## Computed band gap and lattice parameter a for crystals of space group I-4m2 that contain sulfur

This table collects HSE06 results for the band gap and lattice parameter a of 10 crystals of space group I-4m2 that contain sulfur. I performed the calculations with the unnamed plane-wave code.

```json
[
  {"crystal": "Cd3Hg2SeS4", "band gap (eV)": 1.01, "a (Å)": 4.211},
  {"crystal": "Zn3Hg2SeS4", "band gap (eV)": 1.25, "a (Å)": 3.985},
  {"crystal": "Ga2CuPS2", "band gap (eV)": 1.59, "a (Å)": 3.791},
  {"crystal": "Cd5S4O", "band gap (eV)": 1.71, "a (Å)": 4.082},
  {"crystal": "Al2CuAsS2", "band gap (eV)": 2.02, "a (Å)": 3.840},
  {"crystal": "Zn3Cd2SeS4", "band gap (eV)": 2.28, "a (Å)": 3.981},
  {"crystal": "Mg2Cd3S5", "band gap (eV)": 2.87, "a (Å)": 4.105},
  {"crystal": "Mg5Te4S", "band gap (eV)": 3.03, "a (Å)": 4.480},
  {"crystal": "Mg2Zn3SeS4", "band gap (eV)": 3.48, "a (Å)": 3.932},
  {"crystal": "Zn3Be2SeS4", "band gap (eV)": 3.87, "a (Å)": 3.698}
]
```

The lattice parameter a ranges from 3.698 Å for Zn3Be2SeS4 to 4.480 Å for Mg5Te4S. Within this table, the lattice parameter a and the band gap appear to be unrelated.